Computed minimum direct gap and formation energy for a set of crystals of space group I4_1/amd

Listed below are 20 crystals of space group I4_1/amd with their minimum direct gap and formation energy, as obtained from PBEsol calculations in Quantum ESPRESSO 7.5.

```
crystal,minimum direct gap (eV),formation energy (eV/atom)
MgCr2O4,1.326,-2.262
ZrTiO4,3.464,-3.253
GaAlN2,2.221,-0.784
HfSnO4,2.546,-2.447
CaCr2O4,1.454,-2.304
HfTiO4,3.636,-3.302
SrLi4N2,1.238,-0.512
HfO2,4.755,-3.595
ZrSnO4,2.630,-2.390
MgCrO4,2.026,-2.135
ZnAu2O4,1.349,-0.441
TiO2,2.465,-3.157
ScAlN2,0.968,-1.621
ZnAg2O4,0.679,-0.375
CsReO4,4.337,-1.928
ZrO2,4.118,-3.501
CrCdO4,2.114,-1.571
YVO4,2.904,-3.117
ScGaN2,1.488,-1.106
LiGaO2,3.744,-2.031
```

The largest minimum direct gap in the table is found for HfO2 (4.755 eV), the smallest for ZnAg2O4 (0.679 eV). In general, a higher formation energy goes with a smaller minimum direct gap in this table, although the relation does not hold for every pair. One deviation is found for CsReO4 and TiO2. The formation energy is -1.928 eV/atom for CsReO4 and -3.157 eV/atom for TiO2, while the minimum direct gap is 4.337 eV and 2.465 eV, so the minimum direct gap of CsReO4 is larger despite its higher formation energy. Another exception is given by GaAlN2 and MgCr2O4. Although the formation energy of GaAlN2 is higher than that of MgCr2O4 (-0.784 eV/atom against -2.262 eV/atom), the minimum direct gap of GaAlN2 is larger (2.221 eV against 1.326 eV). For the series TiO2 2.465 eV, ZrO2 4.118 eV, HfO2 4.755 eV, where only one element changes down its group, the minimum direct gap is found to increase monotonically. A mean minimum direct gap of 3.646 eV is obtained for the 3 crystals that contain hafnium, compared with 2.266 eV for the others.